The density and mean nearest-neighbour distance of 15 crystals of space group Ima2 were determined by PBE calculations in CP2K and are presented below. Unlike the other columns, the mean atomic mass is determined by the formula alone and not by the calculations.

```
crystal    density (g/cm³)  mean atomic mass (u)  mean nearest-neighbour distance (Å)
SiGeO4                2.17                 27.45                               1.6617
GaBSO2                3.42                 28.92                               1.6914
HfSiO4                2.96                 45.10                               1.7250
SnSiO4                2.44                 35.13                               1.7350
HfGeO4                3.24                 52.52                               1.8134
Sr2In2O5              5.45                 53.88                               2.2001
Ga2AsP                4.54                 61.34                               2.4196
GeSnSeS3              4.31                 61.08                               2.5067
HfWSi                13.18                130.14                               2.6113
HfTaSi               12.38                129.17                               2.6620
GaAlSb2               4.65                 85.06                               2.7006
InAlSb2               4.79                 96.33                               2.7455
In2TeS                5.27                 97.32                               2.8427
HgSnTeSe              7.11                131.47                               2.8823
Ba2ZnBiSb             5.79                134.16                               3.0907
```

Of all entries, HfWSi shows the highest density, 13.18 g/cm³, whereas the density of SiGeO4, 2.17 g/cm³, is the lowest. With some exceptions, the crystals with a higher density also show a higher mean atomic mass.

A counterexample is given by Sr2In2O5 and GaAlSb2. With a density of 5.45 g/cm³, Sr2In2O5 exceeds GaAlSb2 (4.65 g/cm³) in this respect, but its mean atomic mass, 53.88 u, is lower than the 85.06 u found for GaAlSb2. Density depends on both mean atomic mass and volume per atom. In the case of GaAlSb2 and Sr2In2O5, the heavier atoms of GaAlSb2 are more than offset by its volume per atom of 30.403 Å³, compared with 16.400 Å³ for Sr2In2O5, so that GaAlSb2 is the less dense of the two. For the 6 entries that contain oxygen, the mean density amounts to 3.28 g/cm³, as against 6.89 g/cm³ for the rest.